### Results for crystals that contain nickel: maximum zone-centre phonon frequency without LO shift and bulk modulus

The table lists the maximum zone-centre phonon frequency without LO shift and bulk modulus of 10 crystals that contain nickel, calculated with SevenNet-0 in SevenNet.

\begin{tabular}{lrrr}
\hline
crystal & structure & max. phonon at Γ, no LO shift (cm⁻¹) & bulk modulus (GPa) \\
\hline
Co2NiSn6 & P-3m1 & 159.8 & 91 \\
CoNiPd4Sn2 & Pmmm & 188.5 & 158 \\
Ni3Sn3Bi & Cm & 190.5 & 92 \\
CrNi4 & I4/m & 276.5 & 191 \\
TiAl2CoNi2 & P3m1 & 311.3 & 175 \\
Ni2SiGe & Pmc2\_1 & 335.9 & 148 \\
NiIr3Si4 & Pm & 350.2 & 170 \\
Ni3RuSi2 & P-3m1 & 366.7 & 217 \\
Co3Ni4PtSi4 & Pm & 374.2 & 190 \\
Ni2Cu2N & P4/mmm & 718.8 & 215 \\
\hline
\end{tabular}

A higher bulk modulus tended to go with a higher maximum zone-centre phonon frequency without LO shift. An exception appeared between CrNi4 and NiIr3Si4. The bulk modulus was 191 GPa for CrNi4 and 170 GPa for NiIr3Si4, but the maximum zone-centre phonon frequency without LO shift was 276.5 cm⁻¹ and 350.2 cm⁻¹, so the maximum zone-centre phonon frequency without LO shift of CrNi4 was lower.